The following table contains 11 films with (11-20) faces. For each, the ionisation energy and minimum direct gap were computed with RPBE in SIESTA. The atomic positions and cell parameters were fixed at the result of a preceding relaxation with PBEsol.

| crystal | crystal structure | film | ionisation energy (eV) | minimum direct gap (eV) |
|---|---|---|---|---|
| MgZn3S4(11-20) | P3m1 | 5.7 Å | 6.14 | 3.4 |
| LaMg2TaO6(11-20) | R-3 | 11.1 Å | 5.44 | 4.0 |
| MgScGaO4(11-20) | R3m | 4.9 Å | 5.29 | 3.3 |
| Cd3Se2S(11-20) | P-3m1 | 3.9 Å | 5.08 | 1.2 |
| GaInN2(11-20) | P3m1 | 5.0 Å | 4.95 | 0.7 |
| ZnSnN2(11-20) | P3m1 | 6.8 Å | 4.88 | 0.3 |
| In4AsP2N(11-20) | R3m | 6.1 Å | 4.76 | 0.7 |
| AlInSbP(11-20) | R3m | 8.4 Å | 4.69 | 1.1 |
| Si3Sn(11-20) | R3m | 8.1 Å, H-capped | 4.58 | 1.3 |
| GeTe(11-20) | R3m | 8.3 Å | 4.30 | 0.7 |
| Mg5TeS4(11-20) | R-3m | 5.7 Å | 3.98 | 0.2 |

Crystals with a higher ionisation energy tend to have a larger minimum direct gap as well, although the relation is not strict. Not every pair follows the trend, however. GaInN2(11-20) has a higher ionisation energy than Si3Sn(11-20), with 4.95 eV compared with 4.58 eV, but its minimum direct gap of 0.7 eV is smaller than the 1.3 eV of Si3Sn(11-20). Averaged over the 4 crystals that contain magnesium, the minimum direct gap is 2.7 eV. For the others, the average is 0.9 eV.